This page collects calculated density, elastic constant C12 and elastic constant C11 for 9 crystals that contain carbon. The calculations used SevenNet-l3i5+D3(BJ) in SevenNet 0.13.0.

| crystal | structure | density (g/cm³) | C12 (GPa) | C11 (GPa) |
|---|---|---|---|---|
| Si5PbC6 | P3m1 | 5.1 | 142.63 | 353.85 |
| Na2Sr2CS | P-6 | 3.5 | 31.07 | 82.29 |
| TeCO | R3m | 3.3 | 7.31 | 11.93 |
| Al2CS | R3m | 2.7 | 102.59 | 237.71 |
| Ga2CS | R3m | 4.8 | 89.99 | 210.97 |
| GeCO4 | F-43m | 2.7 | 153.50 | 179.37 |
| In2CS | R3m | 5.5 | 59.47 | 142.26 |
| CO2 | P4_2/mnm | 1.7 | 8.33 | 6.41 |
| ZrSi4C5 | R3m | 3.8 | 120.73 | 334.43 |

Of all entries, GeCO4 has the highest elastic constant C12, 153.50 GPa. TeCO has the lowest one, 7.31 GPa. The elastic constant C11 tends to follow the elastic constant C12. Higher values of one mostly come with higher values of the other.

GeCO4 breaks the pattern when set beside Al2CS. Its elastic constant C12 is higher (153.50 GPa against 102.59 GPa). Its elastic constant C11, however, is lower (179.37 GPa against 237.71 GPa). The series Al2CS 102.59 GPa, Ga2CS 89.99 GPa, In2CS 59.47 GPa changes one element down a group. The elastic constant C12 goes down with every step.